# Calculated formation energy, density and mean nearest-neighbour distance of crystals of space group R-3m that contain silicon

Using GPAW with PBEsol, we calculated the formation energy, density and mean nearest-neighbour distance of 14 crystals of space group R-3m that contain silicon. The results are tabulated here. Mean atomic masses follow directly from the chemical formulae and were not computed.

| crystal | formation energy (eV/atom) | mean atomic mass (u) | density (g/cm³) | mean nearest-neighbour distance (Å) |
|---|---|---|---|---|
| V2SiC | −0.49 | 35.49 | 5.2 | 2.158 |
| LaPd2Si | −0.84 | 94.96 | 8.0 | 2.665 |
| TiRuSi4 | −0.38 | 43.55 | 4.7 | 2.468 |
| CoPdSi2Ge2 | −0.34 | 61.13 | 6.7 | 2.370 |
| FeCoSi4 | −0.46 | 37.85 | 4.9 | 2.312 |
| CoIrSi4 | −0.53 | 60.58 | 7.2 | 2.319 |
| CoNiSi4 | −0.54 | 38.33 | 5.0 | 2.296 |
| SiC | 0.08 | 20.05 | 3.0 | 1.751 |
| Ta2SiC | −0.44 | 100.50 | 12.1 | 2.311 |
| Hf2SiO | −1.31 | 100.27 | 11.1 | 2.395 |
| HfNiSi4 | −0.42 | 58.25 | 6.3 | 2.373 |
| Li2Si | −0.21 | 13.99 | 1.4 | 2.509 |
| Rh4SiAs | −0.55 | 85.77 | 9.6 | 2.424 |
| Nb2SiC | −0.50 | 56.48 | 6.8 | 2.311 |

With 12.1 g/cm³, the density of Ta2SiC is the highest in the set. At the other end, Li2Si has 1.4 g/cm³. A higher mean atomic mass mostly goes with a higher density, though not in every case.

Compared with V2SiC, TiRuSi4 has a higher mean atomic mass (43.55 u versus 35.49 u) and yet a lower density (4.7 g/cm³ versus 5.2 g/cm³). TiRuSi4 is less dense than V2SiC despite its heavier atoms because each atom takes up more room, 15.3 Å³ against 11.3 Å³. Density is mean atomic mass divided by volume per atom, so the larger volume accounts for the difference. Replacing one element by its heavier group neighbour raises density each time: V2SiC 5.2 g/cm³, Nb2SiC 6.8 g/cm³, Ta2SiC 12.1 g/cm³.